**Calculated densities of states near the Fermi level of crystals of space group P3m1**

Calculations with LDA in GPAW provided the densities of states near the Fermi level of 14 crystals of space group P3m1, which are summarized in the table below. The crystal structures used here had been relaxed beforehand with PBE+D3(BJ). Only the mean atomic mass is not a calculated quantity here. It is fixed by the formula.

```
crystal,DOS within 0.2 eV of the Fermi level (states/eV per atom),mean atomic mass (u)
HfTeS,0.241,113
Hf2TaSeS5,0.290,86
Ti3Te4Se2,0.454,90
TaSbAs2Cl2,0.778,87
Zr2TeS3,0.504,68
WSnSe2S2,0.260,87
HfSbCl,0.551,112
ZrWTeS3,0.608,83
ZrHf2TeS5,0.165,82
In2B2PN3,0.274,41
ZrSnTeSe3,0.159,96
TiSnSeS3,0.407,57
Pt2TeSe3,0.326,126
HfReSeS3,0.467,90
```

No clear connection between the mean atomic mass and the density of states near the Fermi level can be seen in these data.